## Crystals that contain scandium: maximum zone-centre phonon frequency without LO shift, formation energy and mean nearest-neighbour distance

Calculations with MACE-MPA-0 in MACE 0.3.16 were carried out for 8 crystals that contain scandium. The table gives the resulting maximum zone-centre phonon frequency without LO shift, formation energy and mean nearest-neighbour distance.

```
crystal             max. phonon at Γ, no LO shift (cm⁻¹)  formation energy (eV/atom)  mean nearest-neighbour distance (Å)
Sc2ReO5 (P4/n)                                     755.9                       -2.77                               2.0011
Ba2Sc4ZrTiO12 (Pm)                                 656.7                       -3.30                               2.1070
ScBAsP (R3m)                                       516.5                       -0.27                               2.1317
La2LuScO6 (Pm)                                     569.0                       -3.64                               2.1428
Sc2SnPbO6 (P4/mmm)                                 660.0                       -1.42                               2.1588
Y2ScInN4 (I-4m2)                                   477.2                       -1.24                               2.3307
ScAgS2 (R-3m)                                      286.5                       -1.18                               2.6552
Sc2AsS (R-3m)                                      255.4                       -1.64                               2.6721
```

Of the crystals in the table, Sc2AsS has the largest mean nearest-neighbour distance (2.6721 Å) and Sc2ReO5 the smallest (2.0011 Å). A higher maximum zone-centre phonon frequency without LO shift generally goes together with a smaller mean nearest-neighbour distance in this table. Comparing Sc2SnPbO6 with ScBAsP gives a counterexample. The maximum zone-centre phonon frequency without LO shift is higher for Sc2SnPbO6 (660.0 cm⁻¹ against 516.5 cm⁻¹), while the mean nearest-neighbour distance is larger (2.1588 Å against 2.1317 Å).